**Results for films with (10-10) faces that contain nitrogen: mean nearest-neighbour distance and electron affinity**

For each of 14 films with (10-10) faces that contain nitrogen, the table lists the mean nearest-neighbour distance and electron affinity. These are computed values, obtained with PBE as implemented in VASP.

```
crystal	crystal structure	film	mean nearest-neighbour distance (Å)	electron affinity (eV)
BN(10-10)	wurtzite	11.1 Å	1.5156	2.6
Zn3Si2GeN6(10-10)	P31m	4.7 Å	1.7785	4.6
AlN(10-10)	wurtzite	10.8 Å	1.8480	3.0
Al5GaN6(10-10)	P31m	9.4 Å	1.8569	3.1
Ga3AlN4(10-10)	–	11 Å, Al at the surface	1.8908	3.8
Al4InN5(10-10)	–	14 Å, In at the surface	1.9062	3.9
Ga3InN4(10-10)	–	11 Å, In at the surface	1.9638	4.4
Sc4Al3Ga2N9(10-10)	–	8 Å, Ga at the surface	1.9649	5.2
Sc2GaN3(10-10)	P-3m1	5.5 Å	1.9694	3.3
Lu2Sc4Al3N9(10-10)	–	8 Å, Lu at the surface	2.0339	2.9
Y2Sc4Al3N9(10-10)	–	8 Å, Y at the surface	2.0454	2.6
InN(10-10)	wurtzite	9.3 Å	2.1186	4.8
In2AsN(10-10)	–	8 Å, N at the surface	2.3667	4.6
Ba3BiN(10-10)	P6_3/mmc	13.5 Å	2.9051	2.6
```

The electron affinity does not follow the mean nearest-neighbour distance in any clear way here. Sc4Al3Ga2N9(10-10) and Sc2GaN3(10-10) have nearly the same mean nearest-neighbour distance (1.9649 Å and 1.9694 Å) but clearly different electron affinity (5.2 eV and 3.3 eV).